Here we compare 10 cadmium-doped crystals that contain nitrogen by their distance to the site's neighbours and change in volume per atom. The values are not measured but calculated, with PBEsol in VASP.

| crystal | crystal structure | defect | mean distance to neighbours (Å) | change in volume (%) |
|---|---|---|---|---|
| Sc5InN6 | P-3m1 | Cd-doped, cell of 36 atoms | 2.39 | 1.0 |
| ScAlGaN3 | I4mm | Cd-doped, cell of 30 atoms | 2.29 | 2.5 |
| ScAl2GaN4 | Pm | Cd-doped, cell of 32 atoms | 2.22 | 2.4 |
| Al2Ga3N5 | Cm | Cd-doped, cell of 30 atoms | 2.17 | 2.9 |
| Y2InN3 | I4/mmm | Cd-doped, cell of 30 atoms | 2.49 | 0.3 |
| BN | zinc blende | Cd-doped, cell of 54 atoms | 1.94 | 5.0 |
| Al2GaP2N | P3m1 | Cd-doped, cell of 24 atoms | 2.41 | 1.5 |
| LuSc3N4 | R-3m | Cd-doped, cell of 32 atoms | 2.37 | 1.1 |
| GaIn3N4 | Pm | Cd-doped, cell of 32 atoms | 2.25 | 2.0 |
| Sc3AlN4 | R-3m | Cd-doped, cell of 32 atoms | 2.28 | 2.9 |

As a rule, though not always, the crystals whose change in volume per atom is larger are those whose distance to the site's neighbours is smaller. The tendency has exceptions. One is Cd-doped ScAlGaN3, which has a larger change in volume per atom than Cd-doped GaIn3N4 (2.5 % against 2.0 %) but a distance to the site's neighbours of 2.29 Å, larger than the 2.25 Å of Cd-doped GaIn3N4. The largest change in volume per atom in the table belongs to Cd-doped BN, at 5.0 %, and the smallest to Cd-doped Y2InN3, at 0.3 %. The mean change in volume per atom is 1.1 % for the 3 crystals that contain indium and 2.6 % for the rest of the table.